Density of states near the Fermi level and Fermi velocity of crystals that contain tantalum

The 13 crystals that contain tantalum in the table come with their density of states near the Fermi level and Fermi velocity. These are PBE results from FLEUR. The geometries come from an earlier relaxation with r2SCAN. Mean atomic masses were not calculated. They were taken from the formulas.

```
crystal,structure,DOS within 0.2 eV of the Fermi level (states/eV per atom),mean atomic mass (u),mean Fermi velocity (×10⁵ m/s)
TiTaC2,P-6m2,0.293,63.21,5.959
TaVC2,P-6m2,0.578,63.98,4.401
TaWC2,Pmm2,0.617,97.20,3.656
TaWN2,P3m1,0.753,98.20,2.733
ZrTaGe2,P4/mmm,0.526,104.36,4.515
TaSi,Cmmm,0.410,104.52,8.305
Ta2SiGe,Immm,0.466,115.65,6.781
Ta2SiGe,Pmmm,0.433,115.65,7.520
TaMo3,R-3m,0.463,117.20,7.365
TaCd3,Cu3Au type,0.378,129.55,5.249
LuYZrTa,Pmm2,1.062,134.01,2.411
TaRu,CsCl type,1.514,141.01,3.306
TaNbRe2,C2/m,0.566,161.57,6.179
```

TaRu has the highest density of states near the Fermi level here (1.514 states/eV per atom). TiTaC2 has the lowest (0.293 states/eV per atom). In this table, the Fermi velocity tends to drop as the density of states near the Fermi level rises. An example against the trend: Ta2SiGe (Immm) has a density of states near the Fermi level of 0.466 states/eV per atom, TaCd3 one of 0.378 states/eV per atom. The Fermi velocity of Ta2SiGe (Immm) is 6.781 ×10⁵ m/s, which is higher than 5.249 ×10⁵ m/s for TaCd3.